Calculated transverse speed of sound, Young's modulus and bulk modulus of crystals that contain scandium

The table lists transverse speed of sound, Young's modulus and bulk modulus for 16 crystals that contain scandium, calculated with PET-MAD-S 1.6 in UPET.

| crystal | structure | transverse speed of sound (km/s) | Young's modulus (GPa) | bulk modulus (GPa) |
|---|---|---|---|---|
| ScInAg2S4 | I-4 | 1.49 | 26.91 | 54.26 |
| Sc4ZnCdSe8 | C2 | 1.57 | 26.62 | 26.61 |
| ScGaAu | P6_3mc | 2.08 | 105.62 | 91.47 |
| ScIrSi3 | I4mm | 2.33 | 99.61 | 133.77 |
| Sc2CuAg | P4mm | 2.43 | 87.81 | 73.95 |
| Y2ScZn8In | Pmm2 | 2.46 | 98.95 | 72.49 |
| Sc4Cu3Au | Im-3m | 2.49 | 106.05 | 86.16 |
| Th3ScAs4 | Pm-3m | 2.59 | 139.13 | 91.94 |
| ScAlGa2S6 | R3 | 3.14 | 93.91 | 92.53 |
| ScAlBiN3 | P3m1 | 3.42 | 224.27 | 171.66 |
| YSc4Al2InN8 | Cm | 3.48 | 134.09 | 147.10 |
| YSc3InN5 | Cm | 4.75 | 303.38 | 176.43 |
| Sc3AlInN5 | Cm | 5.17 | 340.94 | 203.02 |
| Sc2B3N5 | C2 | 5.56 | 285.53 | 206.51 |
| ScTi2N3 | Immm | 5.70 | 401.30 | 247.19 |
| Sc2AlN3 | P4/mmm | 6.46 | 412.70 | 207.46 |

- Where the bulk modulus is higher, the transverse speed of sound is mostly higher as well.
- The tendency does not hold in every case. Compare ScGaAu and Y2ScZn8In: the former has the higher bulk modulus (91.47 GPa against 72.49 GPa), but its transverse speed of sound is lower (2.08 km/s against 2.46 km/s).
- The bulk modulus is highest for ScTi2N3 (247.19 GPa) and lowest for Sc4ZnCdSe8 (26.61 GPa).